In the following table, 8 elemental crystals are compared by their Fermi velocity, density and mean nearest-neighbour distance, each value calculated with TPSS in VASP.

```
crystal  structure  mean Fermi velocity (×10⁵ m/s)  density (g/cm³)  mean nearest-neighbour distance (Å)
Mg             hcp                          10.236            1.774                                 3.18
Ni             fcc                           2.977            9.297                                 2.46
Au          I4/mmm                          13.787           18.579                                 2.86
K              bcc                           8.016            0.845                                 4.64
Au             fcc                          13.517           18.734                                 2.91
Y              hcp                           2.670            4.561                                 3.52
In             fcc                          14.497            7.303                                 3.33
Mo             fcc                           5.435           10.036                                 2.82
```

A tendency can be seen for the density to be lower in crystals whose mean nearest-neighbour distance is larger. Against this trend, Au (fcc) has a larger mean nearest-neighbour distance than Ni (2.91 Å and 2.46 Å), but a density that is higher, 18.734 g/cm³ as opposed to 9.297 g/cm³. Au (I4/mmm) and Mo have nearly the same mean nearest-neighbour distance, 2.86 Å and 2.82 Å, but clearly different density, 18.579 g/cm³ and 10.036 g/cm³. Of all the entries, Au (fcc) reaches the highest density and K the lowest density, at 18.734 g/cm³ and 0.845 g/cm³ respectively.